This table collects r2SCAN results for the c-axis product of resistivity and mean free path and basal-plane Drude plasma energy of 8 crystals of space group P4/nmm. I performed the calculations with the unnamed plane-wave code. I list the mean atomic mass for reference. It follows from the chemical formula rather than from the calculations.

```
crystal  mean atomic mass (u)  c-axis product of resistivity and mean free path (×10⁻¹⁶ Ω m²)  basal-plane Drude plasma energy (eV)
NaAlSi                     26                                                          720.90                                 1.956
LaRuC                      84                                                           15.87                                 3.421
ZrTaSi                    100                                                           31.02                                 4.777
TiTaSi                     86                                                           22.35                                 4.783
HfTaSi                    129                                                           29.16                                 4.951
AuPt                      196                                                           14.22                                 6.387
LiAg                       57                                                           14.39                                 6.699
PtRu                      148                                                            9.70                                 8.372
```

I find the largest c-axis product of resistivity and mean free path for NaAlSi and the smallest for PtRu, at 720.90 ×10⁻¹⁶ Ω m² and 9.70 ×10⁻¹⁶ Ω m² respectively. I observe a tendency for the basal-plane Drude plasma energy to decrease as the c-axis product of resistivity and mean free path increases, with some exceptions. An exception is found for HfTaSi and LaRuC: the c-axis product of resistivity and mean free path of HfTaSi is larger (29.16 ×10⁻¹⁶ Ω m² against 15.87 ×10⁻¹⁶ Ω m²), yet its basal-plane Drude plasma energy is higher (4.951 eV against 3.421 eV). The series TiTaSi 22.35 ×10⁻¹⁶ Ω m², ZrTaSi 31.02 ×10⁻¹⁶ Ω m², HfTaSi 29.16 ×10⁻¹⁶ Ω m² shows a c-axis product of resistivity and mean free path that changes direction along the group.